For 13 crystals of space group P31m, I calculated the density, lattice parameter a and band gap with r2SCAN+D3(BJ) in the unnamed plane-wave code, and the results are in the table below. Keep in mind that some of these crystals exist only on paper, and the calculations say nothing about whether each one can be made.

| crystal | density (g/cm³) | a (Å) | band gap (eV) |
|---|---|---|---|
| Al3Ga2InP6 | 3.44 | 6.74 | 1.86 |
| In6SbAs2P3 | 5.26 | 7.39 | 0.34 |
| Zn3Hg3Te2Se3S | 6.84 | 7.29 | 0.41 |
| Pt6Te6Se5S | 9.80 | 6.74 | 0.00 |
| Al5GaTl6Se9S3 | 5.75 | 6.70 | 0.93 |
| Pt6Te6SeS5 | 9.48 | 6.63 | 0.00 |
| In6AsN5 | 6.76 | 6.33 | 0.00 |
| Al3Ga2InAs6 | 4.65 | 6.98 | 1.35 |
| Zn6Bi3BrCl2 | 5.63 | 7.78 | 0.00 |
| Al3Ga2InN6 | 5.09 | 5.53 | 2.68 |
| B6Sb5P | 5.88 | 6.22 | 0.94 |
| B6SbP5 | 3.81 | 5.64 | 1.18 |
| Ga12Te9Se2S | 5.24 | 6.90 | 0.76 |

On the whole, the band gap falls as the density rises in this table. Compare Zn3Hg3Te2Se3S with Zn6Bi3BrCl2. The density of Zn3Hg3Te2Se3S is higher (6.84 g/cm³ against 5.63 g/cm³), and still its band gap of 0.41 eV is larger than that of Zn6Bi3BrCl2, which is 0.00 eV. Comparing B6Sb5P with In6SbAs2P3 also breaks the pattern. With 5.88 g/cm³, B6Sb5P has the higher density of the two (against 5.26 g/cm³ for In6SbAs2P3), while its band gap of 0.94 eV is larger than the 0.34 eV of In6SbAs2P3. Down the group, the band gap decreases step by step: Al3Ga2InN6 2.68 eV, Al3Ga2InP6 1.86 eV, Al3Ga2InAs6 1.35 eV.